Let us work through a set of 12 crystals of space group P4/mmm. Their density of states near the Fermi level, mean nearest-neighbour distance and formation energy were calculated with GPAW 26.7.0 at the r2SCAN level and are listed below. The mean atomic mass listed here follows from the formula and does not depend on the calculations.

| crystal | DOS within 0.2 eV of the Fermi level (states/eV per atom) | mean nearest-neighbour distance (Å) | formation energy (eV/atom) | mean atomic mass (u) |
|---|---|---|---|---|
| HfTiRu4Si4 | 0.411 | 2.4725 | -0.662 | 74.30 |
| TaNbP2 | 0.690 | 2.5280 | -0.610 | 83.95 |
| TiNbPb2O6 | 0.240 | 2.1415 | -2.365 | 65.12 |
| CdPt | 0.237 | 2.8459 | -0.416 | 153.75 |
| CdSb | 0.445 | 2.9169 | 0.127 | 117.09 |
| Nb2CuRu | 0.744 | 2.7250 | -0.039 | 87.61 |
| ReW3 | 0.599 | 2.7292 | 0.033 | 184.43 |
| Cd3SnTe4 | 0.219 | 3.0205 | -0.364 | 120.79 |
| HfTa2NbMo4 | 0.958 | 2.7976 | -0.114 | 127.14 |
| Mn2Pd5Pt | 0.818 | 2.7675 | -0.379 | 104.63 |
| CaCuO2 | 0.173 | 2.0663 | -1.961 | 33.91 |
| Al2Rh | 0.383 | 2.5430 | -0.746 | 52.29 |

There is a clear tendency here: where the mean nearest-neighbour distance is larger, the mean atomic mass is usually higher too. Compare CdSb and ReW3. CdSb has the larger mean nearest-neighbour distance, 2.9169 Å against 2.7292 Å. But its mean atomic mass, 117.09 u, is lower than the 184.43 u of ReW3.

Reading down the mean nearest-neighbour distance column, Cd3SnTe4 has the largest value at 3.0205 Å, and CaCuO2 has the smallest at 2.0663 Å. Nb2CuRu and ReW3 are close in mean nearest-neighbour distance (2.7250 Å and 2.7292 Å) and still differ clearly in mean atomic mass (87.61 u and 184.43 u).